# Maximum gap near the Fermi level and maximum atomic spin moment across point defects in crystals that contain titanium

Each row is one of 9 point defects in crystals that contain titanium. The columns give maximum gap near the Fermi level and maximum atomic spin moment. Every value was calculated with HSE06, using the unnamed plane-wave code. The geometries are PBEsol-relaxed.

```
crystal,crystal structure,defect,max. gap near the Fermi level (eV),max. spin moment of an atom (μB)
SrCaTi2O6,I-42m,"Sr vacancy, cell of 39 atoms",3.02,0.18
TiSiN2O,Cc,"N vacancy (next to 2 Si and 1 Ti), cell of 29 atoms",1.73,0.35
Ba2ZrTiO6,Fm-3m,"Ba vacancy, cell of 29 atoms",3.33,0.36
SrTiO3,P6_3/mmc,"Ti vacancy (site 1 of 2), cell of 29 atoms",3.04,0.49
Ti2AlCuO6,R3,"Li interstitial, cell of 41 atoms",1.19,0.51
SrTiGeO5,P2_1/c,"V-doped, cell of 32 atoms",2.53,0.68
KLaTi2O6,Amm2,"Ti vacancy, cell of 39 atoms",1.33,0.92
TiGeO4,Cmmm,"Ge vacancy, cell of 23 atoms",1.83,0.96
TiNiO3,R-3,"Cr-doped, cell of 40 atoms",3.40,2.40
```

In this set, the maximum gap near the Fermi level does not follow the maximum atomic spin moment in any clear way. For maximum atomic spin moment, Cr-doped TiNiO3 leads with 2.40 μB. The Sr vacancy in SrCaTi2O6 comes last with 0.18 μB.